## Table of band gap and density for crystals of space group P1

Calculated values, PBE+D3(BJ) in GPAW 26.7.0: band gap and density for 6 crystals of space group P1, one row per crystal.

| crystal | band gap (eV) | density (g/cm³) |
|---|---|---|
| NbWMoS6 | 0.00 | 5.98 |
| TeSe5 | 0.25 | 5.72 |
| ZrSn3Se3S5 | 0.40 | 4.96 |
| HfTiBr5Cl3 | 1.69 | 4.17 |
| SeS | 1.06 | 3.93 |
| Se2S7 | 1.43 | 3.02 |

I get the lowest density for Se2S7 (3.02 g/cm³) and the highest density for NbWMoS6 (5.98 g/cm³). The density and the band gap tend to move in opposite directions in this table, although a few rows break the pattern. HfTiBr5Cl3 and SeS do not fit the trend: density 4.17 g/cm³ against 3.93 g/cm³, yet band gap 1.69 eV against 1.06 eV, so the band gap of HfTiBr5Cl3 is larger.